# Table of elastic constant C12 and transverse speed of sound for crystals of three elements

For 7 crystals of three elements we calculated elastic constant C12 and transverse speed of sound with PET-OMat-S+D3(BJ), using UPET 0.3.1, and collected the results in the table. The mean atomic mass needs no calculation, since the formula already fixes it.

| crystal | mean atomic mass (u) | C12 (GPa) | transverse speed of sound (km/s) |
|---|---|---|---|
| Cd2HgTe3 (I-4m2) | 134.70 | 23.61 | 1.25 |
| MgCd2Te3 (I-4m2) | 105.32 | 24.14 | 1.46 |
| CaMg2Se3 (P-3m1) | 54.27 | 35.81 | 3.21 |
| GaAuTe2 (I-42d) | 130.47 | 45.66 | 1.63 |
| CdZnS2 (P3m1) | 60.48 | 49.75 | 2.19 |
| Cd6SeS5 (P-62m) | 76.14 | 60.65 | 1.60 |
| Mg4ZnO5 (I4/mmm) | 24.26 | 65.89 | 5.16 |

The elastic constant C12 ranges from 23.61 GPa for Cd2HgTe3 up to 65.89 GPa for Mg4ZnO5. The elastic constant C12 and the transverse speed of sound tend to rise together: a higher elastic constant C12 usually comes with a higher transverse speed of sound. Cd6SeS5 and CaMg2Se3 go against this. The elastic constant C12 is 60.65 GPa for Cd6SeS5 and 35.81 GPa for CaMg2Se3, while the transverse speed of sound is 1.60 km/s for Cd6SeS5 and 3.21 km/s for CaMg2Se3, so Cd6SeS5 has the lower transverse speed of sound despite its higher elastic constant C12.